This table holds calculated values of the mean nearest-neighbour distance and formation energy for 14 crystals of space group C2/m. The calculations were done in CP2K at the LDA level. Unlike the other columns, the mean atomic mass needs no calculation of the crystal. The formula fixes it.

```
crystal     mean nearest-neighbour distance (Å)  mean atomic mass (u)  formation energy (eV/atom)
Y2ScAl2N5                                  2.07                 34.68                       -1.80
Sb2Se3                                     2.66                 96.09                       -0.19
CoGe                                       2.34                 65.78                       -0.24
YCI                                        2.22                 75.94                       -1.11
Ge3SnTe4                                   2.95                105.88                       -0.10
Sc3In2N5                                   2.21                 43.45                       -1.41
Cd2Ag3BiO6                                 2.08                 71.12                       -0.73
TiSn4S10                                   2.50                 56.22                       -0.67
MoSeS                                      2.42                 68.99                       -0.90
ScInO3                                     2.03                 41.55                       -2.79
ZnS3N                                      1.86                 35.11                       -0.09
Al8CoNi3                                   2.39                 37.57                       -0.42
Na3InCo2O6                                 2.02                 33.14                       -1.62
InCuI4                                     2.83                114.33                       -0.69
```

Crystals with a larger mean nearest-neighbour distance mostly have a higher mean atomic mass as well, although this is a tendency rather than a strict rule. Compare TiSn4S10 with YCI. Although the mean nearest-neighbour distance of TiSn4S10 (2.50 Å) is larger than that of YCI (2.22 Å), the mean atomic mass of TiSn4S10 (56.22 u) is lower than that of YCI (75.94 u). Ge3SnTe4 has the largest mean nearest-neighbour distance of the table, 2.95 Å. At the other end is ZnS3N, with 1.86 Å. YCI and Sc3In2N5 have nearly the same mean nearest-neighbour distance (2.22 Å and 2.21 Å), yet their values of mean atomic mass differ clearly: 75.94 u against 43.45 u.